# Calculated mean nearest-neighbour distance, work function and band gap for films that contain selenium

Here are 9 films that contain selenium with their mean nearest-neighbour distance, work function and band gap, calculated with PBEsol using Quantum ESPRESSO.

```
crystal         crystal structure    film  mean nearest-neighbour distance (Å)  work function (eV)  band gap (eV)
CdCuSe2(11-20)                R3m   4.0 Å                               2.3501               5.651            0.0
Ir2Se3(010)                  Pbcn   9.5 Å                               2.4186               5.085            0.0
PtGeSe(100)                Pca2_1  12.0 Å                               2.4225               4.881            0.0
PdSe2(001)                   Pa-3  12.5 Å                               2.4587               4.907            0.0
TlCu2Se2(101)              I4/mmm   3.7 Å                               2.4613               5.201            0.0
KNi2Se2(101)               I4/mmm   7.4 Å                               2.4842               3.893            0.0
PdTeSe(11-20)                P3m1   5.9 Å                               2.5186               4.966            0.0
Pb4SeS3(11-20)               R-3m  10.5 Å                               2.8390               4.384            0.0
Pb2SeS(11-20)                R-3m   6.4 Å                               2.8904               4.375            0.0
```

On the whole, the mean nearest-neighbour distance falls as the work function rises in this table. Against this, TlCu2Se2(101) has a larger work function than PtGeSe(100) (5.201 eV against 4.881 eV), while its mean nearest-neighbour distance is larger: 2.4613 Å against 2.4225 Å. Pb2SeS(11-20) has the largest mean nearest-neighbour distance in the table, at 2.8904 Å, and CdCuSe2(11-20) the smallest, at 2.3501 Å.